## Crystals of space group Fm-3m that contain oxygen: calculated band gaps

The table lists the band gaps of 14 crystals of space group Fm-3m that contain oxygen, calculated with revTPSS in VASP 6.6.1. The calculations used structures previously relaxed with r2SCAN. Unlike the other quantities, the mean atomic mass is obtained from the formula rather than from the calculations.

```
crystal,band gap (eV),mean atomic mass (u)
Sr2HfGeO6,4.741,52.2
Sr2HfSnO6,4.160,56.8
Sr6ZrO8,3.956,49.7
Sr6HfO8,3.838,55.5
Sr2ZrHfO6,3.603,54.1
Sr6TiO8,3.473,46.8
Ba2TiSnO6,3.132,53.7
Sr2HfPbO6,2.757,65.7
Sr6SnO8,2.672,51.5
NaLaTi2O6,1.901,35.4
Ba2NbFeO6,0.337,51.9
TiAlBi2O6,0.000,58.9
HfNbPb2O6,0.000,78.2
Ba2TiNbO6,0.000,51.1
```

Along Sr6TiO8 3.473 eV, Sr6ZrO8 3.956 eV, Sr6HfO8 3.838 eV, where one element descends its group in the periodic table, the band gap shows no uniform direction. The table reveals no consistent connection between mean atomic mass and band gap. For the 3 crystals that contain niobium, the band gap averages 0.112 eV. The other crystals average 3.112 eV.